## Table of maximum atomic spin moment and energy above the bulk for single layers

The table listed the maximum atomic spin moment and energy above the bulk of 7 single layers, calculated with PBE+D3(BJ) in the unnamed plane-wave code.

```
crystal   max. spin moment of an atom (μB)  energy above the bulk (J/m²)
NbVSnS6                              0.868                         0.479
VBiP2Br2                             0.230                         0.405
FeCoO4                               1.873                         0.283
VSnSeS3                              0.805                         0.406
VBrO                                 1.498                         0.286
VSn4S10                              0.901                         0.346
TiVSnS6                              0.756                         0.467
```

NbVSnS6 showed the highest energy above the bulk in the table (0.479 J/m²), while the lowest energy above the bulk, 0.283 J/m², was found for FeCoO4. The table showed a tendency for crystals of larger maximum atomic spin moment to have a lower energy above the bulk.

The tendency did not hold for NbVSnS6 and VBiP2Br2. With a larger maximum atomic spin moment (0.868 μB against 0.230 μB), NbVSnS6 nevertheless had the higher energy above the bulk of the two (0.479 J/m² against 0.405 J/m²). The 4 crystals that contain sulfur had a mean energy above the bulk of 0.424 J/m², the others a mean of 0.325 J/m².